The table below lists the lattice parameter a, minimum direct gap and density of 7 crystals of space group R-3m that contain tellurium, all calculated with PBE in CP2K.

| crystal | a (Å) | minimum direct gap (eV) | density (g/cm³) |
|---|---|---|---|
| Na2Li2TeO | 4.5229 | 0.23 | 2.67 |
| TlSbTe2 | 4.5071 | 0.16 | 6.90 |
| Pb4TeSe3 | 4.4538 | 0.54 | 7.93 |
| Pb5Te2S3 | 4.4041 | 0.62 | 7.63 |
| Ca2TeSe | 4.3771 | 2.51 | 4.00 |
| Ge2TeS | 4.0572 | 0.25 | 5.39 |
| Mg2TeS | 4.0029 | 0.88 | 3.80 |

In general, the minimum direct gap falls as the lattice parameter a rises, though not in every case. One departure concerns Pb5Te2S3 and Ge2TeS. The lattice parameter a is 4.4041 Å for Pb5Te2S3 and 4.0572 Å for Ge2TeS, while the minimum direct gap is 0.62 eV and 0.25 eV respectively, so the minimum direct gap of Pb5Te2S3 is larger despite the larger lattice parameter a. Averaged over the 3 crystals that contain sulfur, the lattice parameter a is 4.1547 Å. The remaining crystals average 4.4652 Å. Of all entries, Na2Li2TeO shows the largest lattice parameter a (4.5229 Å). At the other end stands Mg2TeS, with 4.0029 Å.